## Calculated band gaps of crystals that contain cadmium

We compute the band gaps of 11 crystals that contain cadmium with mBJ, using VASP, and collect the results in the table below. Before computing these values, we optimize the structures with r2SCAN. We derive the mean atomic mass from each formula, independently of the calculations.

```
crystal	band gap (eV)	mean atomic mass (u)
Cd4Hg2Se5S (P3m1)	1.0	106.48
ZnIn4CdSe8 (C2)	2.0	90.63
CdGe2SnO7 (C2)	4.0	44.40
Cd8SeS7 (P2/m)	1.3	75.17
CdZnS2 (F-43m)	2.9	60.48
MgCdO2 (Cm)	2.7	42.18
CdCu2SiTe4 (I-42m)	0.9	97.25
CdPb2Te3 (P-3m1)	0.6	151.60
Cd2SiGeAs4 (I-4)	1.0	78.15
MgCd2Te3 (P3m1)	2.0	105.32
CdS (zinc blende)	2.6	72.23
```

The band gap ranges from 0.6 eV for CdPb2Te3 to 4.0 eV for CdGe2SnO7. A larger band gap mostly goes with a lower mean atomic mass in this set.

MgCd2Te3 and Cd2SiGeAs4 illustrate a departure: the band gap is 2.0 eV for MgCd2Te3 and 1.0 eV for Cd2SiGeAs4, but the mean atomic mass of MgCd2Te3 (105.32 u) is higher than that of Cd2SiGeAs4 (78.15 u). We split the table into the 3 crystals that contain tellurium and the others. Their mean band gap is 1.2 eV and 2.2 eV, respectively.